Listed here are 8 crystals that contain nickel with their Fermi velocity and mean nearest-neighbour distance, calculated with RPBE in SIESTA 5.4.2.

```
crystal   structure  mean Fermi velocity (×10⁵ m/s)  mean nearest-neighbour distance (Å)
NiSi      rock salt                             7.7                               2.3967
NiSi       P6_3/mmc                             6.4                               2.2879
Al2Ni          Immm                             7.6                               2.5582
Al2NiRu      P4/mmm                             5.1                               2.5737
Al2Ni         P-3m1                             6.1                               2.4977
ZrTiNi2     Heusler                             3.0                               2.7076
NbNi3    Cu3Au type                             1.5                               2.6255
NiSi      NiAs type                             6.7                               2.3812
```

The mean nearest-neighbour distance ranges from 2.2879 Å for NiSi (P6_3/mmc) to 2.7076 Å for ZrTiNi2. Where the Fermi velocity is higher, the mean nearest-neighbour distance is usually smaller. The tendency does not hold for NiSi (rock salt) and NiSi (P6_3/mmc). Although the Fermi velocity of NiSi (rock salt) is higher (7.7 ×10⁵ m/s against 6.4 ×10⁵ m/s), its mean nearest-neighbour distance is larger (2.3967 Å against 2.2879 Å).